The values in the table are not measured but calculated: band gap, ionisation energy and electron affinity for 12 films with (110) faces, obtained with HSE06 in Quantum ESPRESSO 7.5. A relaxation with PBE preceded these calculations and provided the crystal structures.

| crystal | crystal structure | film | band gap (eV) | ionisation energy (eV) | electron affinity (eV) |
|---|---|---|---|---|---|
| CsI(110) | – | 10 Å, Cs at the surface | 4.1 | 5.5 | 1.388 |
| KCl(110) | – | 8 Å, K at the surface | 5.3 | 6.4 | 1.124 |
| CsRb2I3(110) | – | 10 Å, Rb at the surface | 3.9 | 5.7 | 1.799 |
| Si(110) | Ia-3 | 14.1 Å, H-capped | 0.4 | 4.6 | 4.159 |
| AlP(110) | zinc blende | 15.6 Å | 2.0 | 6.3 | 4.264 |
| Rb2KCl3(110) | – | 8 Å, Rb at the surface | 5.2 | 6.2 | 0.931 |
| KNa2Cl3(110) | – | 8 Å, Na at the surface | 4.6 | 6.9 | 2.309 |
| ScN(110) | rock salt | 9.6 Å | 1.4 | 3.9 | 2.504 |
| KBH4(110) | F-43m | 9.4 Å | 6.4 | 7.4 | 0.977 |
| LiH(110) | rock salt | 5.7 Å | 4.3 | 5.2 | 0.884 |
| SrS(110) | rock salt | 12.8 Å | 3.0 | 4.7 | 1.686 |
| BP(110) | zinc blende | 6.4 Å | 1.5 | 6.3 | 4.857 |

Crystals with a larger electron affinity mostly have a smaller band gap. A case that runs against it is KCl(110), whose electron affinity of 1.124 eV exceeds the 0.884 eV of LiH(110), while its band gap of 5.3 eV is larger than the value for LiH(110), 4.3 eV.

The band gap ranges from 0.4 eV for Si(110) up to 6.4 eV for KBH4(110). Splitting the table helps: the 4 crystals that contain potassium average 5.4 eV in band gap, while the others average 2.6 eV.